Computed elastic constant C33, density of states at the Fermi level and elastic constant C13 for a set of crystals that contain nitrogen

In this example, 13 crystals that contain nitrogen are compared. Their elastic constant C33, density of states at the Fermi level and elastic constant C13 were calculated with PBEsol, using VASP 6.6.1.

| crystal | C33 (GPa) | DOS at the Fermi level (states/eV per atom) | C13 (GPa) |
|---|---|---|---|
| WMo3N4 (P-6m2) | 809.32 | 0.342 | 229 |
| NbMo3N4 (P-6m2) | 782.29 | 0.326 | 223 |
| NbN (rock salt) | 692.47 | 0.466 | 159 |
| Ti2CN (P4/mmm) | 596.61 | 0.307 | 127 |
| HfN (NiAs type) | 584.50 | 0.270 | 142 |
| TaN (wurtzite) | 559.36 | 0.229 | 222 |
| Zr2CN (P4/mmm) | 541.30 | 0.243 | 109 |
| YSc2N3 (P-3m1) | 399.76 | 0.023 | 96 |
| GaInN2 (P4/mmm) | 302.97 | 0.132 | 140 |
| YInN2 (P4/mmm) | 300.97 | 0.018 | 99 |
| InBSbN (P3m1) | 224.59 | 0.157 | 38 |
| Na2AgN (P4/mmm) | 189.68 | 0.270 | 13 |
| Ga3As2N (P3m1) | 180.75 | 0.120 | 47 |

The highest density of states at the Fermi level in the table is found for NbN (0.466 states/eV per atom), and the lowest density of states at the Fermi level for YInN2 (0.018 states/eV per atom). When the crystals are compared in pairs, the one with the higher elastic constant C33 usually also has the higher density of states at the Fermi level. An exception to this tendency is formed by YSc2N3 and Na2AgN. The elastic constant C33 of YSc2N3 is higher (399.76 GPa against 189.68 GPa), yet its density of states at the Fermi level (0.023 states/eV per atom) is lower than that of Na2AgN (0.270 states/eV per atom). For the 3 crystals that contain indium, the density of states at the Fermi level averages 0.102 states/eV per atom. The remaining crystals average 0.260 states/eV per atom.